## Table of minimum optical phonon frequency, shear modulus, bulk modulus and maximum zone-centre phonon frequency without LO shift for crystals of space group Pmm2

Values of minimum optical phonon frequency, shear modulus, bulk modulus and maximum zone-centre phonon frequency without LO shift for 10 crystals of space group Pmm2 are given below. They were computed with MACE 0.3.16 using MACE-MPA-0.

| crystal | min. optical phonon at Γ (cm⁻¹) | shear modulus (GPa) | bulk modulus (GPa) | max. phonon at Γ, no LO shift (cm⁻¹) |
|---|---|---|---|---|
| WSi3O8 | 100.3 | 144 | 253.22 | 915.1 |
| YSc6InN8 | 90.1 | 137 | 178.75 | 599.1 |
| Nb7MoN8 | 94.8 | 145 | 296.10 | 597.3 |
| Mo2AsN | 39.3 | 52 | 223.92 | 549.2 |
| Nb3Co2Ni2Si5 | 62.9 | 53 | 164.09 | 307.3 |
| MgPbSeS | 64.0 | 17 | 36.25 | 283.1 |
| MgZn2HgSe4 | 29.5 | 19 | 48.42 | 279.8 |
| FeCo2Ni4Ag | 114.6 | 81 | 177.96 | 248.5 |
| FeCo2Pt | 83.0 | 68 | 192.25 | 211.8 |
| Zr4Hf3Sn | 43.9 | 35 | 102.46 | 123.3 |

The data show a general tendency for shear modulus to increase as bulk modulus increases. Mo2AsN departs from the tendency relative to FeCo2Ni4Ag: bulk modulus 223.92 GPa against 177.96 GPa, shear modulus 52 GPa against 81 GPa. Its shear modulus is thus lower although its bulk modulus is higher. YSc6InN8 and FeCo2Ni4Ag have nearly the same bulk modulus (178.75 GPa and 177.96 GPa) but clearly different shear modulus (137 GPa and 81 GPa). Crystals that contain nitrogen (3 entries) have a mean shear modulus of 111 GPa, the others one of 60 GPa. The data say nothing about whether the crystals can be prepared. Some of them are purely hypothetical.